This brief covers 10 point defects in crystals that contain silicon. Their distance to the site's neighbours and change in volume per atom were calculated with PBE, run in GPAW 26.7.0.

```
crystal,crystal structure,defect,mean distance to neighbours (Å),change in volume (%)
Si2GeC,P-4m2,6.25% Ga,2.140,-0.46
Si,diamond,"As-doped, cell of 32 atoms",2.445,0.02
Si2Ge,C2/m,8.33% Ga,2.439,0.13
SiGe,P-6m2,"Ga-doped, cell of 32 atoms",2.433,0.56
RhSi,P2_13,"Ga-doped, cell of 32 atoms",2.597,0.68
Si2GeSn,Pmm2,"V-doped, −2.4% biaxial strain in the (001) plane, cell of 32 atoms",2.542,0.95
SiGe2,P3m1,3.12% In,2.561,0.97
Si3GeO8,Cmmm,12.5% N,1.848,1.51
Si3N4,P31c,"S-doped, cell of 28 atoms",2.116,4.67
Si3Ge3N8,Pm,"S-doped, cell of 28 atoms",2.244,4.87
```

The data show no evident relation between the change in volume per atom and the distance to the site's neighbours. Values of change in volume per atom range from −0.46 % for Si2GeC with 6.25% Ga to 4.87 % for S-doped Si3Ge3N8.